## Films with (010) faces: calculated electron affinity, band gap and ionisation energy

For 13 films with (010) faces, the table gives the electron affinity, band gap and ionisation energy as we calculate them with PBE, using GPAW 26.7.0. A relaxation with PBEsol provides the crystal structures for these calculations.

\begin{tabular}{lrrrrr}
\hline
crystal & crystal structure & film & electron affinity (eV) & band gap (eV) & ionisation energy (eV) \\
\hline
LiC(010) & Immm & 12.0 Å & 3.18 & 2.879 & 6.055 \\
TiSnO4(010) & Cmmm & 10.0 Å & 5.46 & 1.675 & 7.136 \\
TaAlO4(010) & Pbcn & 5.6 Å & 3.19 & 4.349 & 7.535 \\
SrF2(010) & Pnma & 5.7 Å & 1.28 & 6.111 & 7.389 \\
CdBiBrO2(010) & P2\_1/m & 6.3 Å & 2.91 & 2.925 & 5.833 \\
YNbO4(010) & P2/c & 10.8 Å & 3.83 & 3.187 & 7.019 \\
Al3Ga2As2P3(010) & Cm & 7.8 Å & 4.24 & 1.203 & 5.443 \\
CsInTe3(010) & P2\_1/c & 6.6 Å & 2.84 & 1.643 & 4.485 \\
Al2GaP3(010) & Imm2 & 11.6 Å & 4.22 & 1.252 & 5.470 \\
Si5Sn(010) & Imm2 & 17.8 Å, H-capped & 3.78 & 0.508 & 4.287 \\
PbF2(010) & Pnma & 3.9 Å & 1.93 & 4.564 & 6.494 \\
LiBeBO3(010) & P-1 & 7.9 Å & 1.15 & 4.516 & 5.666 \\
MgSnO2(010) & P2\_1/m & 5.3 Å & 2.93 & 1.517 & 4.443 \\
\hline
\end{tabular}

Crystals with a higher ionisation energy mostly have a larger band gap as well. TiSnO4(010) and LiBeBO3(010) go against this tendency. The ionisation energy of TiSnO4(010) is higher (7.136 eV against 5.666 eV), yet its band gap is smaller (1.675 eV against 4.516 eV). Averaged over the 3 crystals that contain tin, the band gap is 1.233 eV, against 3.263 eV for the remaining crystals. SrF2(010) has the largest band gap in the table, 6.111 eV, and Si5Sn(010) has the smallest band gap, 0.508 eV.